For 6 crystals of space group Fmm2 the table gives lattice parameter a, lattice parameter b and density, each value calculated at the r2SCAN+D3(BJ) level with the unnamed plane-wave code.

```
crystal        a (Å)  b (Å)  density (g/cm³)
Sn2Te3S       8.2552   8.26             5.28
Zr2TiSnN4Cl4  6.9654   8.09             4.01
Zn2AlAgSe2S2  7.9427   8.01             4.69
Cu2WP2Cl2     7.4735   7.95             4.84
Ti4BrN4Cl3    6.5499   7.83             3.53
Sn4TeS7       7.5596   7.70             4.18
```

Looking across the table, a higher density tends to come with a larger lattice parameter a. The tendency does not hold for every pair. Cu2WP2Cl2 has the higher density (4.84 g/cm³ against 4.69 g/cm³ for Zn2AlAgSe2S2), yet its lattice parameter a of 7.4735 Å is smaller than that of Zn2AlAgSe2S2, at 7.9427 Å.